Listed below are 12 films that contain lithium together with their density of states near the Fermi level and surface energy. The values come from PBEsol calculations performed in GPAW 26.7.0.

```
crystal        crystal structure    film  DOS within 0.2 eV of the Fermi level (states/eV per atom)  surface energy (J/m²)
LiSc2Pt(110)             Heusler   4.6 Å                                                       1.35                  1.283
LiIr(11-20)              WC type   5.3 Å                                                       0.76                  2.092
BaLi2Ga2(100)             I4/mmm   4.9 Å                                                       0.59                  0.530
Li3Ag(0001)             P6_3/mmc  11.6 Å                                                       0.51                  0.720
Li2GaPd(110)               F-43m   6.4 Å                                                       0.51                  1.043
LiMg(110)              CsCl type   9.7 Å                                                       0.50                  0.705
LiBi(110)                 P4/mmm   4.7 Å                                                       0.42                  0.533
LiMg2Pt(110)             Heusler  11.3 Å                                                       0.40                  1.089
Li2AgGe(110)             Heusler   6.6 Å                                                       0.39                  0.789
Li5In4(11-20)              P-3m1   7.1 Å                                                       0.37                  0.699
Li2GaPt(110)               F-43m   4.2 Å                                                       0.33                  0.905
LiAg2(001)                  P2/m  20.7 Å                                                       0.29                  0.900
```

The surface energies range from 0.530 J/m² for BaLi2Ga2(100) to 2.092 J/m² for LiIr(11-20). Within this table, knowing the surface energy of a crystal gives little indication of its density of states near the Fermi level.